Tin vacancies: outward shift of the neighbours, maximum shift of a host atom and defect formation energy

The following table gives outward shift of the neighbours, maximum shift of a host atom and defect formation energy for 9 tin vacancies, as calculated by SevenNet at the SevenNet-0 level.

| crystal | crystal structure | defect | mean outward shift of neighbours (Å) | max. shift of a host atom (Å) | defect formation energy (eV) |
|---|---|---|---|---|---|
| SnO | – | Sn vacancy, sheet, cell of 35 atoms | 0.3 | 0.295 | −1.008 |
| SiGeSn2O8 | Cmm2 | Sn vacancy (site 1 of 2), cell of 23 atoms | 0.1 | 0.121 | 10.209 |
| SnO2 | I4_1/amd | Sn vacancy, cell of 29 atoms | 0.1 | 0.134 | 11.039 |
| SnTe | rock salt | Sn vacancy, cell of 31 atoms | 0.0 | 0.045 | −0.149 |
| Sn3N4 | Fd-3m | Sn vacancy (4-fold site), cell of 27 atoms | 0.0 | 0.036 | 7.475 |
| Si4GeSn | C222_1 | Sn vacancy, cell of 23 atoms | −0.3 | 0.376 | 2.194 |
| Si3Sn | P3m1 | Sn vacancy, cell of 35 atoms | −0.4 | 0.605 | 1.337 |
| Si2Ge13Sn | P3m1 | Sn vacancy, cell of 63 atoms | −0.5 | 0.469 | 0.701 |
| Ge2Sn | P3m1 | Sn vacancy (site 2 of 2), cell of 23 atoms | −0.8 | 2.376 | 0.902 |

The largest value of maximum shift of a host atom belongs to the Sn vacancy in Ge2Sn (2.376 Å), the smallest to the Sn vacancy in Sn3N4 (0.036 Å). Crystals with a larger outward shift of the neighbours tend to have a smaller maximum shift of a host atom. The Sn vacancy in SnO departs from the tendency relative to the Sn vacancy in Sn3N4: outward shift of the neighbours 0.3 Å against 0.0 Å, maximum shift of a host atom 0.295 Å against 0.036 Å. Its maximum shift of a host atom is thus larger although its outward shift of the neighbours is larger. Defect energies are for neutral defects, with atoms exchanged with the pure elements.